Using VASP at the PBE+D3(BJ) level, we obtain the density, mean nearest-neighbour distance, effective hole mass and effective electron mass for 14 crystals that contain selenium. The table below summarizes them.

| crystal | density (g/cm³) | mean nearest-neighbour distance (Å) | hole mass (mₑ) | electron mass (mₑ) |
|---|---|---|---|---|
| Ga6In2Se5S3 (P3m1) | 4.8 | 2.47 | 0.26 | 0.13 |
| GaInSeS (Pm) | 4.8 | 2.49 | 0.24 | 0.12 |
| Se5S (C2) | 4.9 | 2.35 | 0.30 | 0.15 |
| ScInSe3 (P3m1) | 5.0 | 2.60 | 0.40 | 0.18 |
| Ga2In6Se5S3 (Pm) | 5.1 | 2.52 | 0.19 | 0.11 |
| In2SeS (Pm) | 5.1 | 2.58 | 0.17 | 0.10 |
| Ga2In2Se3S (R3m) | 5.1 | 2.54 | 0.16 | 0.10 |
| Ga3InSe4 (P1) | 5.6 | 2.51 | 0.25 | 0.18 |
| ScAsTeSe2 (R3m) | 5.6 | 2.72 | 0.62 | 1.00 |
| TeSe5 (C2) | 5.6 | 2.49 | 0.19 | 0.08 |
| Mo4Te2SeS5 (Pm) | 6.3 | 2.46 | 0.91 | 0.63 |
| Bi2Sb2TeSe2S3 (Cm) | 6.6 | 2.66 | 0.29 | 0.17 |
| Mo2TeSe2S (P3m1) | 7.0 | 2.52 | 1.00 | 0.59 |
| W4Se7S (R3m) | 9.3 | 2.49 | 0.81 | 0.49 |

Among these crystals, Mo2TeSe2S has the largest effective hole mass, 1.00 mₑ, and Ga2In2Se3S the smallest, 0.16 mₑ. A larger effective electron mass tends to go with a larger effective hole mass in this table.

Ga3InSe4 and Se5S depart from the trend. With an effective electron mass of 0.18 mₑ, Ga3InSe4 exceeds Se5S (0.15 mₑ), yet the effective hole mass of Ga3InSe4, 0.25 mₑ, is smaller than that of Se5S, 0.30 mₑ. If we separate the 7 crystals that contain indium from the rest, their mean effective hole mass is 0.24 mₑ, against 0.59 mₑ for the remainder. Calculations of this kind do not show whether all of these crystals can be made. Some of them exist only on paper.